### Computed degree of spin polarisation near the Fermi level and net spin moment per atom for crystals of four elements

The table below lists the degree of spin polarisation near the Fermi level and net spin moment per atom of 21 crystals of four elements, calculated with vdW-DF-cx in SIESTA 5.4.2. Before these calculations, all structures were relaxed with PBE. The mean atomic mass requires no calculation, since it is determined by the formula alone.

```
crystal             mean atomic mass (u)  degree of spin polarisation (%)  net moment per atom (μB)
MnFe4Ni3Pt2 (Pm)                    84.5                             41.5                     1.706
HfVAsP (Imm2)                       83.8                             14.0                     0.098
TiAlCoIr (P4mm)                     81.5                              0.1                     0.099
CoNiCuSn (P2_1/m)                   75.0                             48.4                     0.306
ZrHfCo6B (P4mm)                     70.5                             50.9                     0.287
HfCrCN (R3m)                        64.1                             54.3                     0.599
SrRu2PbO6 (I-42m)                   59.3                             24.8                     0.297
HfTi2PbO6 (R32)                     57.7                             41.2                     0.149
La2VRuO6 (P4/mmm)                   52.6                             58.8                     0.106
BaHfTi2O6 (R32)                     50.8                             53.3                     0.164
Sr2RuSnO6 (I4/m)                    49.1                             98.9                     0.200
V3Mn3Ga2N2 (P-4m2)                  48.5                              2.6                     0.375
La2MnFeO6 (P4/mmm)                  48.5                             43.0                     0.645
La2CrFeO6 (P4/mmm)                  48.2                              7.4                     0.594
La2VFeO6 (P4/mmm)                   48.1                              9.1                     0.442
La2VMnO6 (P4/mmm)                   48.0                             23.9                     0.479
La2VCrO6 (P4/mmm)                   47.7                             41.5                     0.457
K2IrMoO6 (P4/mmm)                   46.2                              9.9                     0.055
SrHfTi2O6 (R32)                     45.8                             47.6                     0.152
FeNiC2O6 (R-3)                      23.5                             41.9                     0.221
CrNiC2O6 (R-3)                      23.1                            100.0                     0.200
```

Among these crystals, MnFe4Ni3Pt2 has the largest net spin moment per atom, at 1.706 μB, and K2IrMoO6 the smallest, at 0.055 μB. Knowing the degree of spin polarisation near the Fermi level of a crystal in this table gives no clear indication of its net spin moment per atom. Although the degree of spin polarisation near the Fermi level of MnFe4Ni3Pt2 (41.5 %) is close to that of FeNiC2O6 (41.9 %), their net spin moment per atom differs clearly: 1.706 μB against 0.221 μB. Averaged over the 4 crystals that contain manganese, the net spin moment per atom is 0.801 μB. For the remaining crystals the mean is 0.260 μB.